# Calculated formation energy, mean nearest-neighbour distance and density for crystals of four elements

The table gives calculated values of the formation energy, mean nearest-neighbour distance and density for 11 crystals of four elements. The calculations were done in GPAW with r2SCAN.

<table>
<tr><th>crystal</th><th>formation energy (eV/atom)</th><th>mean nearest-neighbour distance (Å)</th><th>density (g/cm³)</th></tr>
<tr><td>Si8GeSnC6 (Pm)</td><td>0.20</td><td>1.965</td><td>4.0</td></tr>
<tr><td>AlGaSbP (P3m1)</td><td>-0.31</td><td>2.452</td><td>4.2</td></tr>
<tr><td>CoNi4PdSi12 (Cmmm)</td><td>-0.33</td><td>2.332</td><td>5.1</td></tr>
<tr><td>Ga2InSbAs2 (I-4m2)</td><td>-0.34</td><td>2.547</td><td>5.5</td></tr>
<tr><td>CuAgGeS3 (Cm)</td><td>-0.36</td><td>2.284</td><td>4.6</td></tr>
<tr><td>Co2NiRuSi8 (Cm)</td><td>-0.36</td><td>2.316</td><td>5.2</td></tr>
<tr><td>TiNbWSi6 (P2)</td><td>-0.45</td><td>2.535</td><td>6.5</td></tr>
<tr><td>La2Zn6Ge2Sn (Amm2)</td><td>-0.47</td><td>2.669</td><td>7.0</td></tr>
<tr><td>LiMgAuPd (F-43m)</td><td>-0.51</td><td>2.750</td><td>8.7</td></tr>
<tr><td>SrGeTeO6 (P312)</td><td>-2.02</td><td>1.977</td><td>5.3</td></tr>
<tr><td>Ba2ZnWO6 (Fm-3m)</td><td>-2.68</td><td>2.140</td><td>7.6</td></tr>
</table>

On the whole, the density tends to be lower where the formation energy is higher. An exception is TiNbWSi6: its formation energy is higher than that of SrGeTeO6 (-0.45 eV/atom against -2.02 eV/atom), yet its density is higher (6.5 g/cm³ against 5.3 g/cm³). Of the crystals in the table, LiMgAuPd has the highest density, at 8.7 g/cm³, and Si8GeSnC6 has the lowest density, at 4.0 g/cm³. Whether all of these crystals can be made is not something these calculations can show. Some of them exist only on paper.